For 11 gallium-doped crystals, I calculated substitution energy and change in volume per atom with r2SCAN in GPAW, and the table collects them.

\begin{tabular}{lrrrr}
\hline
crystal & crystal structure & defect & substitution energy (eV) & change in volume (\%) \\
\hline
Ge4SnC & P3m1 & Ga-doped, cell of 24 atoms & -0.8 & -2.653 \\
InCuSe2 & I-42d & Ga-doped, cell of 32 atoms & 0.0 & -1.411 \\
SnC & zinc blende & Ga-doped, cell of 32 atoms & 0.2 & -1.304 \\
TaGe2B & P3m1 & Ga-doped, cell of 36 atoms & 0.2 & 0.028 \\
Si & Ia-3 & Ga-doped, cell of 32 atoms & 0.5 & 0.143 \\
Si5Ge7 & P3m1 & Ga-doped, cell of 36 atoms & 0.3 & 0.419 \\
GeC & zinc blende & Ga-doped, cell of 32 atoms & 1.0 & 0.439 \\
Si5Ge6Sn & Pm & Ga-doped, cell of 24 atoms & 0.1 & 0.515 \\
HfSiC2 & R3m & Ga-doped, cell of 28 atoms & 1.6 & 1.266 \\
WSiC2 & P6\_3mc & Ga-doped, cell of 32 atoms & 0.9 & 1.414 \\
Zn2SeS & P6\_3mc & Ga-doped, cell of 32 atoms & 1.8 & 1.447 \\
\hline
\end{tabular}

Of all entries, Ga-doped Zn2SeS shows the highest substitution energy, 1.8 eV, and Ga-doped Ge4SnC the lowest, -0.8 eV. By and large, the change in volume per atom is larger for crystals whose substitution energy is higher. Against the tendency, Ga-doped Si and Ga-doped Si5Ge6Sn stand the other way round in change in volume per atom: Ga-doped Si has the higher substitution energy (0.5 eV vs. 0.1 eV), but a change in volume per atom of 0.143 %, which is smaller than 0.515 %. The 3 crystals that contain tin have a mean substitution energy of -0.2 eV, the others one of 0.8 eV. For these defects, the charge is neutral and the reference for exchanged atoms is the pure elements.